# Shear modulus, volume per atom and bulk modulus of crystals that contain gallium

This table lists shear modulus, volume per atom and bulk modulus for 8 crystals that contain gallium, all calculated with MACE-MPA-0 in MACE.

```
crystal             shear modulus (GPa)  volume per atom (Å³)  bulk modulus (GPa)
BaHfGa2O6 (P4/mmm)                 74.8                 11.73                 165
Mn2GaAgTe4 (I-42m)                 13.0                 32.16                  38
YGaO3 (P6_3/mmc)                   68.8                 12.78                 160
Al2Ga3InP6 (Cm)                    40.6                 21.79                  83
Ga2In3P5 (Imm2)                    34.0                 24.34                  73
Nb2Al5Ga (C222)                   112.1                 15.47                 160
Ga3In5Ir4 (P-43m)                   9.8                 20.40                 100
MgGa2O4 (R3m)                      74.4                 10.65                 159
```

Roughly speaking, crystals with a higher shear modulus tend to have a higher bulk modulus too. It doesn't hold for Ga2In3P5 compared with Ga3In5Ir4. Its shear modulus is higher (34.0 GPa against 9.8 GPa), yet its bulk modulus, at 73 GPa, is lower than that of Ga3In5Ir4, at 100 GPa. Take the 3 crystals that contain indium: mean shear modulus 28.1 GPa. The others: mean shear modulus 68.6 GPa.